This table collects the calculated minimum optical phonon frequency, volume per atom, Fermi velocity and maximum zone-centre phonon frequency without LO shift of 11 crystals with the antifluorite structure. All values come from r2SCAN calculations carried out in VASP 6.6.1.

```
crystal  min. optical phonon at Γ (cm⁻¹)  volume per atom (Å³)  mean Fermi velocity (×10⁵ m/s)  max. phonon at Γ, no LO shift (cm⁻¹)
Al2Pd                                243                 17.12                           10.96                                   282
Al2Pt                                239                 17.12                           10.39                                   298
Cd2Pb                                 77                 28.99                           10.05                                    88
Al2Ni                                280                 14.90                            9.31                                   319
In2Si                                104                 25.19                            9.17                                   170
In2Ge                                 97                 26.54                            8.95                                   117
Al2Ir                                246                 16.69                            8.90                                   327
Mg2Ni                                211                 18.74                            7.92                                   276
In2Pb                                 78                 32.79                            7.62                                    85
Cu2C                                 210                 10.05                            6.99                                   346
Ni2Si                                250                 12.15                            4.46                                   405
```

- The maximum zone-centre phonon frequencies without LO shift and volumes per atom broadly run in opposite directions: crystals with a higher maximum zone-centre phonon frequency without LO shift mostly show a smaller volume per atom.
- The tendency does not hold for Al2Ir and Al2Ni. Here the crystal with the higher maximum zone-centre phonon frequency without LO shift, Al2Ir (327 cm⁻¹ against 319 cm⁻¹), has the larger volume per atom (16.69 Å³ against 14.90 Å³).
- The mean volume per atom is 28.17 Å³ for the 3 crystals that contain indium and 16.97 Å³ for the remainder.